## Defect formation energy and outward shift of the neighbours of point defects in crystals that contain copper

The defect formation energy and outward shift of the neighbours shown here for 11 point defects in crystals that contain copper were not measured but calculated, with PET-OMAD-S as implemented in UPET.

| crystal | crystal structure | defect | defect formation energy (eV) | mean outward shift of neighbours (Å) |
|---|---|---|---|---|
| Ga2Cu | P4/mmm | Ga vacancy, cell of 23 atoms | 0.833 | -0.084 |
| ZrCuSi2 | P4/nmm | Si vacancy (4-fold site), cell of 31 atoms | 2.165 | -0.075 |
| CuPd3 | I4/mmm | Pd vacancy (site 1 of 2), cell of 31 atoms | 1.416 | -0.042 |
| ZnCu3 | P-6m2 | Zn vacancy, cell of 35 atoms | 0.884 | -0.041 |
| Al2Cu | CdI2 type | Cu vacancy, cell of 26 atoms | 0.685 | -0.008 |
| Al4CuRu | R-3m | Cu-on-Ru antisite, cell of 24 atoms | 0.195 | 0.013 |
| GaCu6Sn | P-6m2 | Ga-on-Cu antisite (site 1 of 2), cell of 24 atoms | 0.116 | 0.036 |
| Cu2HgSiTe4 | I-42m | Si-on-Cu antisite, cell of 32 atoms | 2.113 | 0.151 |
| CuO | P4_2/mmc | Cu vacancy, cell of 31 atoms | 1.399 | 0.190 |
| AlInCu2O4 | P2/m | In-on-Al antisite, cell of 32 atoms | 3.727 | 0.202 |
| BaCu3O4 | Cmmm | Cu vacancy (site 2 of 2), cell of 31 atoms | 1.075 | 0.211 |

Of the crystals in the table, the In-on-Al antisite in AlInCu2O4 had the highest defect formation energy, at 3.727 eV, and the Ga-on-Cu antisite in GaCu6Sn the lowest, at 0.116 eV. Ordering the crystals by defect formation energy did not bring their outward shift of the neighbours into any evident pattern. A similar defect formation energy did not imply a similar outward shift of the neighbours: the Pd vacancy in CuPd3 and the Cu vacancy in CuO, with 1.416 eV and 1.399 eV, had an outward shift of the neighbours of -0.042 Å and 0.190 Å respectively. Among the crystals in the table, 3 contain oxygen. Their mean defect formation energy was 2.067 eV, while that of the others was 1.051 eV. Only neutral defects were considered, and the pure elements served as the reservoir for exchanged atoms.